Films that contain lanthanum: work function and density of states near the Fermi level

This page collects calculated work function and density of states near the Fermi level for 12 films that contain lanthanum. The calculations were carried out in SIESTA 5.4.2 at the revPBE level.

| crystal | crystal structure | film | work function (eV) | DOS within 0.2 eV of the Fermi level (states/eV per atom) |
|---|---|---|---|---|
| LaCo2Ge2(101) | I4/mmm | 3.8 Å | 3.96 | 0.511 |
| LaMgAlAu(110) | F-43m | 12.7 Å | 3.01 | 0.557 |
| LaInCu2(110) | – | 7 Å, In at the surface | 2.71 | 0.665 |
| LaCuSbO(100) | P4/nmm | 8.2 Å | 2.69 | 0.367 |
| La3InCu6Pd2(110) | – | 7 Å, Pd at the surface | 2.61 | 0.485 |
| La3InCu6Au2(110) | – | 7 Å, Au at the surface | 2.53 | 0.593 |
| La3Sc2InCu6(110) | – | 7 Å, Sc at the surface | 2.35 | 1.075 |
| NaSr2La3(11-20) | – | 12 Å, Na at the surface | 1.84 | 1.586 |
| Sr2CaLa3(11-20) | – | 12 Å, Ca at the surface | 1.57 | 1.845 |
| SrLa(11-20) | – | 12 Å, Sr at the surface | 1.22 | 1.897 |
| Ba3SrLa(100) | – | 11 Å, La at the surface | 1.19 | 1.526 |
| BaSr2La3(11-20) | – | 12 Å, Ba at the surface | 0.88 | 1.942 |

A tendency can be seen for the work function to be smaller in crystals whose density of states near the Fermi level is higher. An exception is found for LaCo2Ge2(101) and LaCuSbO(100): the density of states near the Fermi level of LaCo2Ge2(101) is higher (0.511 states/eV per atom against 0.367 states/eV per atom), yet its work function is larger (3.96 eV against 2.69 eV). A mean density of states near the Fermi level of 1.759 states/eV per atom is found for the 5 crystals that contain strontium, compared with 0.608 states/eV per atom for the rest. For BaSr2La3(11-20), a density of states near the Fermi level of 1.942 states/eV per atom is calculated, which is the highest in the table. The lowest density of states near the Fermi level is that of LaCuSbO(100), 0.367 states/eV per atom.